Crystals that contain sodium: maximum zone-centre phonon frequency without LO shift and minimum optical phonon frequency

The rows hold 16 crystals that contain sodium. Their maximum zone-centre phonon frequency without LO shift and minimum optical phonon frequency are calculated values, obtained with PET-OMAD-S in UPET 0.3.1. The mean atomic masses need no calculation. The formulas fix them.

```
crystal	max. phonon at Γ, no LO shift (cm⁻¹)	min. optical phonon at Γ (cm⁻¹)	mean atomic mass (u)
Na2Tl (P6/mmm)	163	-45.8	83
NaAg2 (cubic Laves)	218	54.0	80
NaCuTe (P4/nmm)	168	-31.2	71
NaSn (P4/mmm)	169	111.1	71
Na4Au2CS (Amm2)	583	29.7	66
NaTl2RhF6 (Fm-3m)	534	24.2	65
NaGe3 (Cu3Au type)	235	-91.6	60
CsNa2 (P6_3/mmc)	120	19.8	60
Na4AlAgSn2 (C2/m)	347	50.3	58
Na3Sb (Fm-3m)	163	84.8	48
NaMgAs (P4/nmm)	309	85.5	41
Na4IrO4 (I4/m)	701	151.8	39
Na2HCl (P4/mbm)	790	-85.7	21
NaPN2 (I-42d)	1080	150.5	20
NaO (P4_2/mmc)	409	-756.7	19
NaLiC2 (Imm2)	1871	148.2	13
```

The highest maximum zone-centre phonon frequency without LO shift belongs to NaLiC2 (1871 cm⁻¹), and the lowest maximum zone-centre phonon frequency without LO shift to CsNa2 (120 cm⁻¹). Where the maximum zone-centre phonon frequency without LO shift is higher, the mean atomic mass is mostly lower. Exceptions exist. Take NaAg2: its maximum zone-centre phonon frequency without LO shift, 218 cm⁻¹, is higher than that of CsNa2, 120 cm⁻¹. Yet its mean atomic mass, 80 u, is higher than that of CsNa2, 60 u.

Negative values in the table mark imaginary frequencies. An imaginary mode means the structure is not stable in this form.